Exercise: comparing formation energy, lattice parameter a, band gap and density across crystals of space group Pmm2

The values in the table are not measured but calculated: formation energy, lattice parameter a, band gap and density for 9 crystals of space group Pmm2, obtained with PBEsol+D3(BJ) in GPAW 26.7.0.

```json
[
  {"crystal": "Al4SbAs2P", "formation energy (eV/atom)": -0.29, "a (Å)": 4.0287, "band gap (eV)": 0.6, "density (g/cm³)": 3.7},
  {"crystal": "KGaTeO", "formation energy (eV/atom)": -1.04, "a (Å)": 3.1689, "band gap (eV)": 0.0, "density (g/cm³)": 4.3},
  {"crystal": "SrPbAsBr", "formation energy (eV/atom)": -0.76, "a (Å)": 4.2077, "band gap (eV)": 0.3, "density (g/cm³)": 4.6},
  {"crystal": "GaInSbAs", "formation energy (eV/atom)": -0.08, "a (Å)": 4.2413, "band gap (eV)": 0.0, "density (g/cm³)": 5.8},
  {"crystal": "Ga3SbAsP", "formation energy (eV/atom)": -0.19, "a (Å)": 4.0380, "band gap (eV)": 0.3, "density (g/cm³)": 5.2},
  {"crystal": "Al2Se2BrCl", "formation energy (eV/atom)": -1.11, "a (Å)": 3.4961, "band gap (eV)": 1.1, "density (g/cm³)": 4.3},
  {"crystal": "SrCaAsI", "formation energy (eV/atom)": -1.18, "a (Å)": 4.7849, "band gap (eV)": 0.7, "density (g/cm³)": 3.3},
  {"crystal": "K2Ga2TeSO2", "formation energy (eV/atom)": -1.15, "a (Å)": 3.2923, "band gap (eV)": 0.0, "density (g/cm³)": 3.8},
  {"crystal": "KGaSO", "formation energy (eV/atom)": -1.32, "a (Å)": 3.2807, "band gap (eV)": 0.0, "density (g/cm³)": 3.3}
]
```

As a rule, the formation energy and the density rise together here, although the rule need not hold for every pair. A case that runs against it is Al4SbAs2P, whose formation energy of -0.29 eV/atom exceeds the -1.11 eV/atom of Al2Se2BrCl, while its density of 3.7 g/cm³ is lower than the value for Al2Se2BrCl, 4.3 g/cm³.

The highest formation energy in the table is that of GaInSbAs, at -0.08 eV/atom. At the other end stands KGaSO, with -1.32 eV/atom. The 3 crystals that contain antimony have a mean formation energy of -0.19 eV/atom. The others have a mean of -1.09 eV/atom. As a rule, PBEsol+D3(BJ) underestimates band gaps compared with measurement.